Mean nearest-neighbour distance and formation energy for a set of crystals of space group P4/mmm

For 11 crystals of space group P4/mmm, the mean nearest-neighbour distance and formation energy were calculated with LDA using CP2K. The values are given below. The column with the mean atomic mass is derived from the formula, not from the calculated results.

\begin{tabular}{lrrr}
\hline
crystal & mean atomic mass (u) & mean nearest-neighbour distance (Å) & formation energy (eV/atom) \\
\hline
Cs2CdCl2F2 & 70 & 2.5844 & -2.243 \\
HgSiF6 & 43 & 1.8443 & -2.190 \\
HgSnF6 & 54 & 2.0172 & -1.956 \\
HgGeF6 & 48 & 1.9090 & -1.898 \\
Tl3I2Br & 158 & 3.4619 & -0.911 \\
NaBiS2 & 74 & 2.7333 & -0.737 \\
Zn2In2Se3S & 79 & 2.7212 & -0.464 \\
CoNi3Si8 & 38 & 2.2838 & -0.447 \\
Mg6HgSn & 58 & 3.0879 & -0.148 \\
AlInP2 & 51 & 2.6152 & -0.142 \\
CoNi3Sn8 & 99 & 2.6339 & -0.076 \\
\hline
\end{tabular}

On the whole, mean atomic mass increases along with mean nearest-neighbour distance: where the mean nearest-neighbour distance is larger, the mean atomic mass is usually higher too. An exception is found for Mg6HgSn and CoNi3Sn8: Mg6HgSn has the larger mean nearest-neighbour distance of the two (3.0879 Å against 2.6339 Å), yet its mean atomic mass is lower (58 u against 99 u). A steady increase in mean nearest-neighbour distance is seen when one element is replaced by the next one down its group: HgSiF6 1.8443 Å, HgGeF6 1.9090 Å, HgSnF6 2.0172 Å.